# Calculated mean nearest-neighbour distance and work function for films that contain gold

The table below lists the mean nearest-neighbour distance and work function of 12 films that contain gold, calculated with r2SCAN in the unnamed plane-wave code.

| crystal | crystal structure | film | mean nearest-neighbour distance (Å) | work function (eV) |
|---|---|---|---|---|
| Y5AuTe4(001) | I4/m | 9.1 Å | 2.929 | 3.18 |
| Hf2Au(110) | I4/mmm | 11.3 Å | 2.879 | 3.91 |
| AuPdSn4Bi4(010) | – | 12 Å, Bi at the surface | 2.856 | 3.92 |
| AuSn4(010) | – | 12 Å, Sn at the surface | 2.845 | 4.09 |
| AuSn(10-10) | NiAs type | 18.8 Å | 2.815 | 4.39 |
| InAu2Pd6Sb3(100) | – | 8 Å, Au at the surface | 2.691 | 5.02 |
| NiAuSn8(010) | C222 | 5.8 Å | 2.686 | 4.32 |
| Cu3Au(111) | Cu3Au type | 12.9 Å | 2.600 | 4.87 |
| Al3Cu2Au(001) | – | 13 Å, Au at the surface | 2.521 | 4.78 |
| Au2PbP2(110) | Cmcm | 12.7 Å | 2.404 | 4.59 |
| CoAuSi2(100) | Pmn2_1 | 7.0 Å | 2.269 | 4.81 |
| AuO(001) | C2/c | 10.2 Å | 1.984 | 5.93 |

A larger work function mostly went together with a smaller mean nearest-neighbour distance. InAu2Pd6Sb3(100) and Au2PbP2(110) went against this trend. InAu2Pd6Sb3(100) had the larger work function of the two (5.02 eV against 4.59 eV), yet its mean nearest-neighbour distance was larger: 2.691 Å against 2.404 Å. The upper end of the mean nearest-neighbour distance range was 2.929 Å, for Y5AuTe4(001). The lower end was 1.984 Å, for AuO(001).